# Maximum atomic spin moment, maximum shift of a host atom and gap between filled and empty levels of point defects in crystals that contain oxygen

For this exercise we computed the maximum atomic spin moment, maximum shift of a host atom and gap between filled and empty levels of 8 point defects in crystals that contain oxygen with r2SCAN+D3(BJ)-ATM, using the unnamed plane-wave code, and collected the results in the following table.

```
crystal    crystal structure                                                                      defect  max. spin moment of an atom (μB)  max. shift of a host atom (Å)  gap between filled and empty levels (eV)
VClO                    Pmmn  Ar interstitial, +1.5% biaxial strain in the (001) plane, cell of 25 atoms                              1.56                           0.69                                       0.3
ZrHf2TiO8              P-42m                                                Zr vacancy, cell of 47 atoms                              0.33                           0.35                                       0.0
Ba2ZrTiO6               P4mm                                                Ti vacancy, cell of 39 atoms                              0.85                           0.18                                       0.0
Zr2HfTiO8                I-4                                                Hf vacancy, cell of 47 atoms                              0.74                           0.24                                       1.0
Sr2MgWO6                I4/m                                                Mg vacancy, cell of 39 atoms                              0.19                           0.12                                       0.0
Al2O3                    R3m                                  Al vacancy (5-fold site), cell of 34 atoms                              0.51                           0.26                                       0.0
Ca2VO3                  C2/m                          O vacancy (next to 3 Ca and 3 V), cell of 47 atoms                              2.32                           0.06                                       1.4
SnSiO4                C222_1                                                Si vacancy, cell of 23 atoms                              1.11                           0.96                                       1.2
```

Crystals with a larger maximum atomic spin moment tend to have a larger gap between filled and empty levels as well. Not every pair follows the trend. Compare the Ar interstitial in VClO and the Hf vacancy in Zr2HfTiO8: the maximum atomic spin moment is 1.56 μB for the Ar interstitial in VClO and 0.74 μB for the Hf vacancy in Zr2HfTiO8, while the gap between filled and empty levels is 0.3 eV and 1.0 eV, so here the gap between filled and empty levels is smaller for the crystal whose maximum atomic spin moment is larger.